The table below lists the calculated formation energy and band gap of 13 crystals that contain potassium, obtained with PBE in VASP 6.6.1. Only the mean atomic mass was obtained without calculation, simply from the formula.

```json
[
  {"crystal": "KNaAu4", "structure": "P6_3mc", "formation energy (eV/atom)": -0.3173, "mean atomic mass (u)": 142, "band gap (eV)": 0.00},
  {"crystal": "Cs9K3In2As6", "structure": "Pm", "formation energy (eV/atom)": -0.3867, "mean atomic mass (u)": 100, "band gap (eV)": 0.39},
  {"crystal": "K2Au2I3Cl3", "structure": "Fmm2", "formation energy (eV/atom)": -0.8865, "mean atomic mass (u)": 96, "band gap (eV)": 0.54},
  {"crystal": "KInPd", "structure": "half-Heusler", "formation energy (eV/atom)": 0.0129, "mean atomic mass (u)": 87, "band gap (eV)": 0.00},
  {"crystal": "KInRh", "structure": "half-Heusler", "formation energy (eV/atom)": 0.3551, "mean atomic mass (u)": 86, "band gap (eV)": 0.00},
  {"crystal": "K2ZnTe2", "structure": "Ibam", "formation energy (eV/atom)": -0.8754, "mean atomic mass (u)": 80, "band gap (eV)": 2.05},
  {"crystal": "K2PtSi2", "structure": "P-3m1", "formation energy (eV/atom)": -0.0313, "mean atomic mass (u)": 66, "band gap (eV)": 0.00},
  {"crystal": "KYHf2O6", "structure": "Fm-3m", "formation energy (eV/atom)": -3.0648, "mean atomic mass (u)": 58, "band gap (eV)": 2.57},
  {"crystal": "K5I2N", "structure": "P4/mmm", "formation energy (eV/atom)": -0.4975, "mean atomic mass (u)": 58, "band gap (eV)": 0.00},
  {"crystal": "KCuMoN2", "structure": "P-4m2", "formation energy (eV/atom)": 0.0611, "mean atomic mass (u)": 45, "band gap (eV)": 0.00},
  {"crystal": "K2SeO", "structure": "P-6m2", "formation energy (eV/atom)": -0.8803, "mean atomic mass (u)": 43, "band gap (eV)": 0.42},
  {"crystal": "K3Mn2Cl7", "structure": "I4/mmm", "formation energy (eV/atom)": -1.5559, "mean atomic mass (u)": 40, "band gap (eV)": 1.15},
  {"crystal": "KScTaAlO6", "structure": "P4mm", "formation energy (eV/atom)": -2.7565, "mean atomic mass (u)": 39, "band gap (eV)": 2.09}
]
```

Both K2Au2I3Cl3 and K2ZnTe2 have close values of formation energy (-0.8865 eV/atom and -0.8754 eV/atom), yet K2Au2I3Cl3 has a band gap of 0.54 eV and K2ZnTe2 one of 2.05 eV. Next, set formation energy against band gap. On the whole, the crystals with a higher formation energy are those with a smaller band gap. Compare K2ZnTe2 with K2Au2I3Cl3. With -0.8754 eV/atom against -0.8865 eV/atom, K2ZnTe2 has the higher formation energy, and still its band gap is larger: 2.05 eV against 0.54 eV. Splitting the table helps. For the 3 crystals that contain oxygen, the mean band gap is 1.69 eV, and for the remaining ones it is 0.41 eV.